### Computed effective hole mass and band gap for crystals of 5 elements

The following table summarizes the effective hole mass and band gap calculated for 14 crystals of 5 elements, where every calculation used PBEsol in CP2K 2026.2. Prior to these calculations, all structures were relaxed with r2SCAN.

```
crystal         structure  hole mass (mₑ)  band gap (eV)
Cd3HgPb2Te4Se2         Cm            0.46          0.733
CdHg3Pb2Te4Se2         Cm            0.52          0.475
Sr2Al3Ge3PbH3          R3            0.54          0.391
CdHgPbTe2Se            Cm            0.56          0.531
BaSrHfSnO6         P4/mmm            1.32          1.845
KLaZrSnO6         P-42_1m            1.34          2.714
ZrSi4Ge2SnO16          Cm            1.51          2.574
HfSiGeSnO8           Cmmm            1.54          1.853
LuYTaNbO8              P2            1.75          3.517
YTaNbAlO8              P2            1.87          3.388
GaInCu2W4O16           C2            1.92          0.736
YScTaNbO8              P2            2.03          3.640
SrNiWPbO6           F-43m            3.38          1.167
CsK3P2O6F2         Pmn2_1            3.76          4.372
```

A larger effective hole mass is mostly found in crystals whose band gap is also larger. For KLaZrSnO6 and GaInCu2W4O16 the tendency does not hold. With 2.714 eV, the band gap of KLaZrSnO6 is larger than the 0.736 eV of GaInCu2W4O16, yet its effective hole mass, 1.34 mₑ, is smaller than 1.92 mₑ.

Another case of this kind is LuYTaNbO8, whose band gap of 3.517 eV exceeds the 1.167 eV of SrNiWPbO6, yet whose effective hole mass of 1.75 mₑ is smaller than the corresponding 3.38 mₑ. The largest band gap in the table is found for CsK3P2O6F2, at 4.372 eV, and the smallest for Sr2Al3Ge3PbH3, at 0.391 eV. Band gaps calculated with PBEsol are usually smaller than measured ones.